# Band gaps of crystals that contain scandium from calculation

The following table gives calculated values of band gaps for 14 crystals that contain scandium. The calculations were carried out in SIESTA at the PBE level. All calculations start from crystal structures that had been relaxed beforehand with PBEsol. Unlike the other columns, the mean atomic mass was not calculated but derived from the formula of each crystal. As a rule, PBE underestimates band gaps compared with measurement.

| crystal | structure | band gap (eV) | mean atomic mass (u) |
|---|---|---|---|
| ScPdSb | half-Heusler | 0.28 | 91.0 |
| ScTaSiGe | Pmc2_1 | 0.00 | 81.7 |
| YSc3AlInAs6 | Pmm2 | 0.00 | 67.9 |
| ScVAs2 | R-3m | 0.00 | 61.4 |
| Sc2RuBiO6 | R3 | 0.00 | 49.6 |
| ScNbSi2 | Pmn2_1 | 0.00 | 48.5 |
| ScInN2 | C2/m | 1.18 | 46.9 |
| BaSc2ZrO6 | P4/mmm | 1.31 | 41.4 |
| Sc3In2BN6 | P3m1 | 0.68 | 38.3 |
| YSc5N6 | P2/m | 0.00 | 33.1 |
| ScAlGa2O6 | P1 | 3.06 | 30.7 |
| YSc2AlO6 | Cm | 3.73 | 30.2 |
| ScAlN2 | R-3m | 0.74 | 25.0 |
| ScHO2 | Pa-3 | 4.09 | 19.5 |

On the whole, the band gap is smaller where the mean atomic mass is higher, even if not every pair of crystals follows this pattern. An exception to the trend appears when ScPdSb is compared with Sc2RuBiO6. The mean atomic mass of ScPdSb, 91.0 u, is higher than that of Sc2RuBiO6, 49.6 u, and still its band gap is larger, 0.28 eV against 0.00 eV. The 5 crystals that contain oxygen have a mean band gap of 2.44 eV, while the remaining crystals average 0.32 eV.